The elastic constant C12, volume per atom, shear modulus and density given below for 16 crystals that contain scandium were obtained from PET-OMAD-S+D3(BJ) calculations performed with UPET 0.3.1.

```
crystal           C12 (GPa)  volume per atom (Å³)  shear modulus (GPa)  density (g/cm³)
YScCl6 (R3)              17                  26.0                  8.1             2.77
ScN (rock salt)          82                  10.8                175.5             4.52
Sc6GaN7 (R-3m)          114                  10.6                145.8             4.89
YSc2N3 (I4/mmm)         106                  12.0                153.6             5.10
ScAl2GaN4 (R3m)         128                   9.1                167.3             5.13
ScAl2GaN4 (R-3m)        123                   9.1                173.6             5.13
YSc2N3 (P-3m1)           97                  11.9                155.8             5.15
Y2Sc2AlN5 (R3m)         117                  11.5                135.9             5.26
Y3Sc2N5 (R-3m)           91                  12.7                137.1             5.58
ScGa5N6 (P3m1)          125                  11.6                 76.8             5.69
ScGaN2 (R-3m)           147                  10.1                108.7             5.89
YSc2InN4 (P4mm)          91                  12.1                128.3             6.02
YSc2InN4 (I-4m2)         95                  12.0                125.9             6.03
ScAsTe2Se (R3m)          30                  24.2                 35.1             6.23
YSc2In2N5 (R3m)         113                  12.0                111.6             6.61
ScInN2 (R-3m)           131                  11.6                114.3             6.75
```

The elastic constant C12 ranges from 17 GPa for YScCl6 to 147 GPa for ScGaN2. As a rule, though not in every case, the elastic constant C12 is lower for crystals whose volume per atom is larger.

A comparison of YSc2In2N5 and ScN runs against this tendency. YSc2In2N5 has the larger volume per atom of the two (12.0 Å³ against 10.8 Å³), while its elastic constant C12 (113 GPa) is higher than that of ScN (82 GPa). Taking the 5 entries that contain gallium separately, we obtain a mean elastic constant C12 of 127 GPa, against 88 GPa for the rest of the table.